Table of defect formation energy and maximum shift of a host atom for point defects in crystals that contain tantalum

This page lists the defect formation energy and maximum shift of a host atom of 17 point defects in crystals that contain tantalum. I calculated all values with PET-OMAD-S in UPET 0.3.1.

\begin{tabular}{lrrrr}
\hline
crystal & crystal structure & defect & defect formation energy (eV) & max. shift of a host atom (Å) \\
\hline
ZrTa2C3 & Immm & C vacancy (site 2 of 2), cell of 29 atoms & 0.855 & 0.10 \\
Ta2O5 & Cmmm & O interstitial, cell of 29 atoms & 4.688 & 0.72 \\
TaSnS2 & P6\_3/mmc & S vacancy, cell of 31 atoms & 3.601 & 0.06 \\
TaNbC & P3m1 & Nb vacancy, cell of 26 atoms & 4.451 & 0.06 \\
TaNbMoSi6 & P2 & Nb vacancy, cell of 35 atoms & 3.606 & 0.15 \\
HfTaN2 & P-6m2 & N vacancy, cell of 35 atoms & 2.740 & 0.04 \\
TaVN & P4/nmm & N interstitial, cell of 25 atoms & -1.145 & 0.29 \\
TaC & rock salt & C vacancy, cell of 31 atoms & -0.859 & 0.07 \\
Ta & bcc & Ta interstitial, cell of 33 atoms & 6.857 & 0.59 \\
Ta2NbC3 & P-3m1 & Ta vacancy, cell of 23 atoms & 4.585 & 0.09 \\
TaNbS2F4 & P4/mmm & Nb vacancy, cell of 31 atoms & 1.788 & 0.17 \\
Ta2W2Si5Ge3 & Pm & Ta vacancy (next to 3 Ge and 7 Si), cell of 23 atoms & 3.239 & 0.17 \\
ZrTa5C6 & P-3m1 & Ta vacancy (site 2 of 3), cell of 35 atoms & 4.733 & 0.08 \\
Ta2VN3 & P3 & V vacancy (3-fold site), cell of 35 atoms & 3.970 & 0.09 \\
TaW2N3 & P-6m2 & N vacancy (next to 6 W), cell of 23 atoms & 0.632 & 0.04 \\
Ta4NbC5 & R-3m & C vacancy (site 1 of 3), cell of 39 atoms & 0.206 & 0.07 \\
TaNbC2 & R-3m & N interstitial, cell of 29 atoms & 3.594 & 0.26 \\
\hline
\end{tabular}

The defect formation energy hardly separates the O interstitial in Ta2O5 (4.688 eV) from the Ta vacancy in ZrTa5C6 (4.733 eV). The maximum shift of a host atom does: 0.72 Å against 0.08 Å. Between defect formation energy and maximum shift of a host atom there is no clear pattern in this table.

The defects are neutral, and their energies are for atoms exchanged with the pure elements.